The table below lists the formation energies of 11 crystals that contain oxygen, calculated with RPA@r2SCAN in VASP 6.6.1. Structure relaxation had been done in advance, with r2SCAN. The mean atomic mass needed no calculation beyond the formula.

```
crystal,structure,formation energy (eV/atom),mean atomic mass (u)
Al2O3,Cmcm,-3.120,20.4
WTeO6,R-3,-1.534,50.9
LiO,zinc blende,-0.970,11.5
LiInO2,R-3m,-1.971,38.4
KAlC2O6,R-3,-2.109,18.6
NiCuO2,I4_122,-0.817,38.6
ScAlO3,R3c,-3.580,24.0
Ba2SiGeO6,Fm-3m,-2.593,47.1
CaO2,I4/mmm,-2.122,24.0
SrCu2O3,Cmmm,-1.480,43.8
SrCaO2,R-3m,-3.110,39.9
```

The formation energy was highest for NiCuO2 (−0.817 eV/atom) and lowest for ScAlO3 (−3.580 eV/atom). In this table, the formation energy and the mean atomic mass showed no clear relation to each other.